The effective hole mass, band gap and volume per atom in this table came from PBEsol calculations run in VASP, one for each of the 9 crystals of space group I-42m.

```
crystal     hole mass (mₑ)  band gap (eV)  volume per atom (Å³)
KHf2BiO6             1.496           2.35                13.289
RbAg2PS4             0.588           1.15                22.410
BaAg2GeS4            0.500           0.50                22.734
SrZr2PbO6            1.633           3.34                13.844
MgZn3S4              0.423           2.35                20.027
Y2ZrPbO6             1.559           2.31                14.244
SrCaZr2O6            0.946           3.77                13.354
Zn2GaAgSe4           0.203           0.69                23.328
YScAl2O6             1.043           3.00                 9.658
```

When we lined up volume per atom against band gap, the crystals with a larger volume per atom mostly had a smaller band gap, though not in every case. SrZr2PbO6 and KHf2BiO6 were among the cases that broke the trend. With 13.844 Å³, SrZr2PbO6 had a volume per atom that was larger than the 13.289 Å³ of KHf2BiO6, and still its band gap of 3.34 eV was larger than the 2.35 eV of KHf2BiO6. Likewise, when we put SrCaZr2O6 next to YScAl2O6, SrCaZr2O6 had the larger volume per atom at 13.354 Å³ compared with 9.658 Å³, but for band gap it was the other way round from what the trend suggested, with 3.77 eV for SrCaZr2O6 being larger than 3.00 eV for YScAl2O6. For volume per atom, the range ran from 9.658 Å³ for YScAl2O6 up to 23.328 Å³ for Zn2GaAgSe4. KHf2BiO6 had a volume per atom of 13.289 Å³ and SrCaZr2O6 one of 13.354 Å³, nearly equal, yet the band gap of KHf2BiO6 was 2.35 eV and that of SrCaZr2O6 was 3.77 eV.